## Calculated effective hole mass and band gap for crystals of four elements

The 13 crystals of four elements in this table are compared by effective hole mass and band gap. The calculations used GLLB-SC and were run in GPAW. Structural relaxation preceded the calculations and was done with PBEsol.

| crystal | hole mass (mₑ) | band gap (eV) |
|---|---|---|
| HgPb5Te5S (Cm) | 0.39 | 1.279 |
| CdHgSnS4 (I-4) | 0.41 | 2.087 |
| Mg3CdH5F3 (Amm2) | 1.21 | 5.218 |
| MgCd2HgSe4 (Cm) | 0.29 | 1.541 |
| SrAlGeH (P3m1) | 1.47 | 1.554 |
| Pb6Te3Se2S (P3m1) | 0.62 | 1.202 |
| CdGePbSe4 (I-4) | 0.74 | 2.263 |
| ZnCdC2O6 (R-3) | 2.01 | 5.816 |
| AlInCdTe4 (I-4) | 0.28 | 2.021 |
| Cs2LiVS4 (Fddd) | 2.58 | 2.737 |
| ZnCd2HgTe4 (P-4m2) | 0.14 | 0.889 |
| BaPb2As2O8 (P1) | 1.84 | 5.406 |
| Mg2GeSnN4 (Pc) | 0.69 | 3.446 |

In most of the table, where the band gap is larger, the effective hole mass is larger as well. AlInCdTe4 and Pb6Te3Se2S run against this tendency. Although the band gap of AlInCdTe4 is larger, 2.021 eV as against 1.202 eV, its effective hole mass (0.28 mₑ) is smaller than that of Pb6Te3Se2S (0.62 mₑ).

The band gap is largest for ZnCdC2O6 (5.816 eV) and smallest for ZnCd2HgTe4 (0.889 eV). MgCd2HgSe4 and SrAlGeH have nearly the same band gap (1.541 eV and 1.554 eV) but clearly different effective hole masses (0.29 mₑ and 1.47 mₑ).